Calculations with PET-OMAD-S in UPET 0.3.1 gave the bulk modulus, Young's modulus and longitudinal speed of sound of 10 crystals of space group I-4. The table below shows the results.

```
crystal     bulk modulus (GPa)  Young's modulus (GPa)  longitudinal speed of sound (km/s)
HfSnS4                      12                     18                                2.29
ZrSnS4                      11                     16                                2.42
TiSnS4                      13                     21                                2.79
Zn2SiSnBi4                  43                     45                                3.01
AlGaCdTe4                   29                     42                                3.08
GaCu2BTe4                   64                     77                                4.08
HfZnCu2S4                   83                     54                                4.49
Ca2WMoO8                    82                     88                                4.88
Cd2SiSnP4                   72                     85                                5.07
LaYV2O8                    130                    127                                6.18
```

The Young's modulus and the longitudinal speed of sound tend to rise together. A higher Young's modulus usually goes with a higher longitudinal speed of sound. HfSnS4 and ZrSnS4 are an exception. HfSnS4 has the higher Young's modulus (18 GPa against 16 GPa). Yet its longitudinal speed of sound is lower, at 2.29 km/s against 2.42 km/s.